Below are the substitution energy, maximum atomic spin moment, change in volume per atom and distance to the site's neighbours of 6 point defects in crystals that contain barium. None of these numbers are measured. They come from PBEsol calculations done in Quantum ESPRESSO 7.5.

<table>
<tr><th>crystal</th><th>crystal structure</th><th>defect</th><th>substitution energy (eV)</th><th>max. spin moment of an atom (μB)</th><th>change in volume (%)</th><th>mean distance to neighbours (Å)</th></tr>
<tr><td>BaTiO3</td><td>R3m</td><td>V-doped, +1% biaxial strain in the (0001) plane, cell of 35 atoms</td><td>2.516</td><td>0.590</td><td>-0.5</td><td>1.86</td></tr>
<tr><td>Ba2HfTiO6</td><td>Fm-3m</td><td>V-doped, cell of 40 atoms</td><td>2.542</td><td>0.710</td><td>-0.6</td><td>1.96</td></tr>
<tr><td>Ba3Sr3P4O16</td><td>C2/m</td><td>Cl-doped, cell of 26 atoms</td><td>4.596</td><td>0.104</td><td>13.5</td><td>2.81</td></tr>
<tr><td>Ba2ZrTiO6</td><td>P4mm</td><td>N-doped, cell of 40 atoms</td><td>5.307</td><td>0.498</td><td>0.2</td><td>1.90</td></tr>
<tr><td>Ba2HF3</td><td>R3m</td><td>Se-doped, cell of 24 atoms</td><td>6.362</td><td>0.312</td><td>6.8</td><td>2.94</td></tr>
<tr><td>BaSrTi2O6</td><td>I4mm</td><td>P-doped, cell of 40 atoms</td><td>7.617</td><td>0.325</td><td>4.2</td><td>2.29</td></tr>
</table>

The sequence by change in volume per atom is the sequence by maximum atomic spin moment turned around, entry for entry. V-doped Ba2HfTiO6 has the largest maximum atomic spin moment, at 0.710 μB, while Cl-doped Ba3Sr3P4O16 has the smallest, at 0.104 μB. The energies given are for neutral defects, taking the pure elements as the source and sink of atoms.